The table lists 8 point defects in crystals that contain germanium with their change in volume per atom and substitution energy. Every value comes from my PBEsol calculations in the unnamed code.

| crystal | crystal structure | defect | change in volume (%) | substitution energy (eV) |
|---|---|---|---|---|
| Cu2GeS3 | Imm2 | N-doped, cell of 30 atoms | -3.1 | 1.73 |
| Ge11Sn5 | Pmm2 | Ga-doped, cell of 32 atoms | -1.6 | -0.02 |
| Sc2Au2GeSn | P-4m2 | Mn-doped, cell of 24 atoms | -0.5 | 2.95 |
| Ge9Sn | R3m | In-doped, cell of 40 atoms | -0.3 | 0.21 |
| GeSn2C | Pmn2_1 | N-doped, cell of 32 atoms | 0.2 | -0.83 |
| Ge3N4 | P6_3/m | Zn-doped, cell of 42 atoms | 1.1 | 3.43 |
| MgGeN2 | R-3m | O-doped, cell of 28 atoms | 1.9 | -1.43 |
| SiGe4 | I-4m2 | Bi-doped, cell of 30 atoms | 3.1 | 1.21 |

Bi-doped SiGe4 comes out on top in change in volume per atom at 3.1 %, while N-doped Cu2GeS3 sits at the bottom with -3.1 %. I looked for a trend between substitution energy and change in volume per atom, but the values look scattered.

The defect energies assume neutral defects and atoms exchanged with the pure elements.